The 12 films with (100) faces in the table below are compared by their surface energy and mean nearest-neighbour distance. Every entry is a calculated value, obtained with PBEsol as implemented in GPAW.

| crystal | crystal structure | film | surface energy (J/m²) | mean nearest-neighbour distance (Å) |
|---|---|---|---|---|
| ZrCo2Si2(100) | I4/mmm | 9.3 Å | 2.892 | 2.3347 |
| CoGe(100) | C2/m | 11.4 Å | 2.020 | 2.3467 |
| TiPtSi2(100) | Pmn2_1 | 3.5 Å | 1.674 | 2.3906 |
| LiMnAs(100) | P4/nmm | 7.6 Å | 0.883 | 2.3959 |
| Al2Cu(100) | C2/m | 8.0 Å | 1.219 | 2.5416 |
| TiNbSi2Ge2(100) | C2 | 8.5 Å | 1.916 | 2.5502 |
| VPt3(100) | I4/mmm | 5.8 Å | 2.647 | 2.6696 |
| MgHg2Te3(100) | I-4m2 | 4.6 Å | 0.204 | 2.7400 |
| SrGa4(100) | I4/mmm | 8.8 Å | 0.779 | 2.7555 |
| Al2Ga(100) | C2/m | 14.0 Å | 0.737 | 2.8300 |
| TaNbTe8(100) | P422 | 19.4 Å | 0.144 | 2.8650 |
| Te(100) | Cmmm | 4.5 Å | 0.482 | 2.9298 |

Among these crystals, Te(100) has the largest mean nearest-neighbour distance, at 2.9298 Å, and ZrCo2Si2(100) the smallest, at 2.3347 Å. A higher surface energy usually goes along with a smaller mean nearest-neighbour distance, although the pattern is not strict. The tendency does not hold everywhere. For VPt3(100), the surface energy is 2.647 J/m², above the 1.674 J/m² of TiPtSi2(100), but the mean nearest-neighbour distance of VPt3(100), 2.6696 Å, is larger than that of TiPtSi2(100), 2.3906 Å.